### Table of maximum atomic spin moment and gap between filled and empty levels for point defects in crystals that contain oxygen

For 8 point defects in crystals that contain oxygen, maximum atomic spin moment and gap between filled and empty levels were calculated with MGGAC using VASP. The results are listed below. Before the calculations, each structure was relaxed with r2SCAN.

```
crystal    crystal structure                        defect  max. spin moment of an atom (μB)  gap between filled and empty levels (eV)
SrTiO3      cubic perovskite    Mn-doped, cell of 40 atoms                              2.75                                     2.099
Ta2O5                   Cmmm                      8.33% Mo                              0.87                                     1.101
CaV2O6                  C2/m    Sn-doped, cell of 27 atoms                              0.76                                     1.472
TaGa2SbO8               Cmmm  Ga vacancy, cell of 23 atoms                              0.73                                     0.828
MgO                rock salt    Ga-doped, cell of 32 atoms                              0.41                                     0.000
PbTiO3                  P4mm    Te-doped, cell of 40 atoms                              0.27                                     0.000
Ba3Nb2O8                R-3m    Sn-doped, cell of 26 atoms                              0.26                                     0.000
LiTaO3                   R3c    Pb-doped, cell of 40 atoms                              0.14                                     0.000
```

Gap between filled and empty levels and maximum atomic spin moment tend to rise together: where gap between filled and empty levels is larger, maximum atomic spin moment is usually larger. Sn-doped CaV2O6 and Ta2O5 with 8.33% Mo do not fit this pattern. Gap between filled and empty levels is larger for Sn-doped CaV2O6 (1.472 eV against 1.101 eV), while its maximum atomic spin moment is smaller (0.76 μB against 0.87 μB).